We calculated the Sommerfeld coefficient and maximum lasting d-shell moment of 7 crystals of space group P4/nmm that contain nitrogen with PBEsol+DMFT, running the calculations in w2dynamics. The table gathers the results. The structures used here were relaxed beforehand with r2SCAN, another method. The DMFT results are for the paramagnetic state at 600 K.

```
crystal  Sommerfeld coefficient γ (mJ/(K²·mol of atoms))  max. lasting moment of a d shell (μB)
TaRuN                                                1.7                                   0.19
TiVN                                                 1.5                                   0.17
TaNbN                                                1.4                                   0.10
NbCrN                                                1.0                                   0.12
TaCrN                                                1.0                                   0.02
TiTaN                                                0.9                                   0.08
NbMoN                                                0.7                                   0.07
```

- The largest Sommerfeld coefficient belongs to TaRuN (1.7 mJ/(K²·mol of atoms)), the smallest to NbMoN (0.7 mJ/(K²·mol of atoms)).
- Sort the rows by maximum lasting d-shell moment and the Sommerfeld coefficient mostly climbs along with it, so a larger maximum lasting d-shell moment usually means a larger Sommerfeld coefficient.
- Not every pair follows this rule. TiTaN has a larger maximum lasting d-shell moment than TaCrN (0.08 μB against 0.02 μB), yet its Sommerfeld coefficient is smaller: 0.9 mJ/(K²·mol of atoms) against 1.0 mJ/(K²·mol of atoms).